### Crystals of space group I4/mmm: effective electron mass, refractive index, elastic constant C11 and volume per atom

The following table gives effective electron mass, refractive index, elastic constant C11 and volume per atom for 7 crystals of space group I4/mmm, as calculated by VASP at the PBEsol level.

| crystal | electron mass (mₑ) | long-wavelength refractive index | C11 (GPa) | volume per atom (Å³) |
|---|---|---|---|---|
| Li2GeN2 | 0.42 | 2.1 | 63.74 | 14.3 |
| K2SrNb2O7 | 0.42 | 2.1 | 281.75 | 14.2 |
| K6SeS2 | 0.34 | 1.8 | 31.36 | 34.3 |
| Zn2CdBr4F2 | 0.25 | 1.9 | 59.64 | 24.4 |
| Ag3Cl2F | 0.31 | 2.3 | 63.63 | 18.4 |
| Li2PdH4 | 0.33 | 2.3 | 92.34 | 9.0 |
| Li3Cl2F | 0.55 | 1.7 | 74.10 | 14.2 |

The largest value of elastic constant C11 belongs to K2SrNb2O7 (281.75 GPa), the smallest to K6SeS2 (31.36 GPa). Crystals with a larger volume per atom tend to have a lower elastic constant C11. K2SrNb2O7 and Li2PdH4 do not follow this tendency. The volume per atom of K2SrNb2O7 is larger (14.2 Å³ vs. 9.0 Å³), yet its elastic constant C11 is higher than that of Li2PdH4 (281.75 GPa vs. 92.34 GPa). Li2GeN2 and K2SrNb2O7 have nearly the same volume per atom (14.3 Å³ and 14.2 Å³) but clearly different elastic constant C11 (63.74 GPa and 281.75 GPa).